# Band gap and surface energy of films with (110) faces: calculated values

The table below gives the band gap and surface energy of 12 films with (110) faces, calculated with r2SCAN in VASP.

```
crystal        crystal structure    film  band gap (eV)  surface energy (J/m²)
ZrHfSi2(110)              P4/mmm   5.3 Å           0.00                   1.15
Y4TaN5(110)                   I4  10.5 Å           0.00                   1.88
LaSe(110)              rock salt  10.6 Å           0.00                   0.98
NbAlCo2(110)              P4/mmm   7.8 Å           0.00                   2.59
TaAlCo2(110)             Heusler   8.3 Å           0.00                   2.76
AlPd(110)                  P2_13  13.7 Å           0.00                   1.85
Ti2CuRu(110)              P4/mmm   6.5 Å           0.00                   2.10
TiTaRu2(110)              P4/mmm   4.3 Å           0.00                   2.36
ZrTi2CN2(110)             I4/mmm   6.6 Å           0.00                   1.25
Nb2O5(110)                  C2/m  11.0 Å           2.77                   0.74
SnSiO4(110)               C222_1  10.2 Å           3.19                   0.57
LuPO4(110)              I4_1/amd   4.8 Å           4.93                   1.12
```

Crystals with a higher surface energy tend, on the whole, to have a smaller band gap. An exception can be seen in LuPO4(110), whose surface energy (1.12 J/m²) is higher than that of Nb2O5(110) (0.74 J/m²), while its band gap (4.93 eV) is larger than that of Nb2O5(110) (2.77 eV). The mean surface energy is 0.81 J/m² for the 3 crystals that contain oxygen, against 1.88 J/m² for the rest.